The table lists the electron affinity, minimum direct gap and ionisation energy of 12 sheets that contain sulfur. All values were calculated with PBE+D3(BJ) in Quantum ESPRESSO.

| crystal | form | electron affinity (eV) | minimum direct gap (eV) | ionisation energy (eV) |
|---|---|---|---|---|
| SnS2 | parallel, S over Sn | 5.40 | 1.567 | 6.7 |
| Sn3Se2S4 | single layer | 5.22 | 0.932 | 6.1 |
| Bi2Se2S | parallel, Se over Se | 4.99 | 0.818 | 5.7 |
| Bi4Te3S3 | single layer | 4.95 | 0.765 | 5.4 |
| Sb4Se3S3 | single layer | 4.93 | 0.909 | 5.5 |
| Bi4Te2Se3S | 2 layers | 4.82 | 0.474 | 5.2 |
| InS | turned 180°, S over S | 4.67 | 1.578 | 6.2 |
| In3Se2S | 2 layers | 4.59 | 1.238 | 5.8 |
| BiSbS2I2 | single layer | 4.45 | 1.871 | 6.2 |
| Sb2S2IBr | single layer | 3.84 | 1.823 | 5.6 |
| P2S3 | single layer | 3.45 | 2.239 | 5.7 |
| SiS2 | 3 layers | 3.34 | 3.225 | 6.4 |

In most cases, where the electron affinity is larger, the minimum direct gap is smaller. Not all pairs follow the trend. SnS2 has a larger electron affinity than Bi4Te2Se3S (5.40 eV vs. 4.82 eV). Its minimum direct gap is larger, though: 1.567 eV vs. 0.474 eV.

The electron affinity is largest for SnS2 and smallest for SiS2. The two values are 5.40 eV and 3.34 eV. Among the 5 crystals that contain selenium, the mean electron affinity is 4.91 eV. Among the others it is 4.30 eV.